### Calculated work function, mean nearest-neighbour distance and density of states near the Fermi level for films with (110) faces that contain indium

Each row is one of 7 films with (110) faces that contain indium. The columns hold the work function, mean nearest-neighbour distance and density of states near the Fermi level. We calculated them in Quantum ESPRESSO with PBE.

```
crystal           crystal structure                     film  work function (eV)  mean nearest-neighbour distance (Å)  DOS within 0.2 eV of the Fermi level (states/eV per atom)
In(110)                         bcc                    5.4 Å                4.00                                3.300                                                        0.7
InSn(110)                    P4/mmm                    4.7 Å                4.27                                3.295                                                        0.7
ZrMnInAu(110)                  P4mm                    7.4 Å                4.13                                2.827                                                        0.9
YInPb2P2S2(110)                   –  12 Å, In at the surface                4.50                                2.820                                                        0.3
LiInCdNi(110)                 F-43m                    4.5 Å                3.77                                2.651                                                        0.6
Zr2GaInC2N2(110)                  –   9 Å, Ga at the surface                3.91                                2.164                                                        0.3
LiInO(110)                   P4/mmm                    6.4 Å                3.81                                2.128                                                        0.2
```

The density of states near the Fermi level spans a range from 0.2 states/eV per atom for LiInO(110) to 0.9 states/eV per atom for ZrMnInAu(110). Compare the density of states near the Fermi level with the mean nearest-neighbour distance. On the whole, a higher density of states near the Fermi level comes with a larger mean nearest-neighbour distance. Take ZrMnInAu(110) and In(110). The density of states near the Fermi level of ZrMnInAu(110) is higher, 0.9 states/eV per atom against 0.7 states/eV per atom. But its mean nearest-neighbour distance is smaller, 2.827 Å against 3.300 Å.